# Summary of computed mean nearest-neighbour distance and density of states near the Fermi level for crystals of space group P3m1

Calculations with PBEsol, carried out in VASP, gave the mean nearest-neighbour distance and density of states near the Fermi level of 12 crystals of space group P3m1 shown in the table. The mean atomic mass was not calculated but followed directly from the formula of each crystal.

| crystal | mean atomic mass (u) | mean nearest-neighbour distance (Å) | DOS within 0.2 eV of the Fermi level (states/eV per atom) |
|---|---|---|---|
| CdSiCO | 42.13 | 1.92 | 0.6 |
| HfV2CN2 | 53.40 | 2.10 | 0.6 |
| NbAlPC | 40.72 | 2.11 | 0.4 |
| GaAuSO | 78.69 | 2.16 | 0.5 |
| ZrWC | 95.69 | 2.18 | 0.6 |
| Fe2Co5Ni3 | 58.24 | 2.43 | 1.2 |
| Ge3Sn | 84.15 | 2.53 | 0.1 |
| In2NiPd | 98.69 | 2.61 | 0.7 |
| CuAgIrRu | 116.18 | 2.63 | 0.8 |
| AgPd2Sn2 | 111.63 | 2.69 | 0.3 |
| InAuPdSn | 134.23 | 2.73 | 0.5 |
| Hg2SbI | 162.46 | 2.89 | 0.4 |

On the whole, the mean atomic mass and the mean nearest-neighbour distance rose together: crystals whose mean atomic mass was higher mostly also had a larger mean nearest-neighbour distance. Compared with NbAlPC, CdSiCO had a higher mean atomic mass (42.13 u against 40.72 u) but a smaller mean nearest-neighbour distance (1.92 Å against 2.11 Å), contrary to the trend. With 2.89 Å, Hg2SbI showed the largest mean nearest-neighbour distance of all entries. At the other end, the mean nearest-neighbour distance of CdSiCO was 1.92 Å.